### The density, band gap and lattice parameter c of crystals of space group R-3c that contain oxygen

Below are calculated density, band gap and lattice parameter c for 7 crystals of space group R-3c that contain oxygen. The calculations used rev-vdW-DF2 and ran in CP2K 2026.2.

| crystal | density (g/cm³) | band gap (eV) | c (Å) |
|---|---|---|---|
| Al2O3 | 3.893 | 5.908 | 13.06 |
| MgCO3 | 2.905 | 4.956 | 15.12 |
| Sc2O3 | 3.905 | 4.176 | 14.22 |
| Lu2O3 | 9.754 | 3.846 | 14.66 |
| LiNbO3 | 4.506 | 2.424 | 13.73 |
| Ga2O3 | 6.188 | 2.230 | 13.54 |
| In2O3 | 6.959 | 0.819 | 14.66 |

Sort the crystals by band gap, and the density mostly falls as you go. Not every crystal fits. Lu2O3 has a larger band gap than Ga2O3, 3.846 eV against 2.230 eV. Yet its density is higher, 9.754 g/cm³ against 6.188 g/cm³. Lu2O3 has the highest density in the table, at 9.754 g/cm³. MgCO3 has the lowest, at 2.905 g/cm³. Look at Al2O3 3.893 g/cm³, Ga2O3 6.188 g/cm³, In2O3 6.959 g/cm³. Only one element changes, down a single group, and the density goes up every time.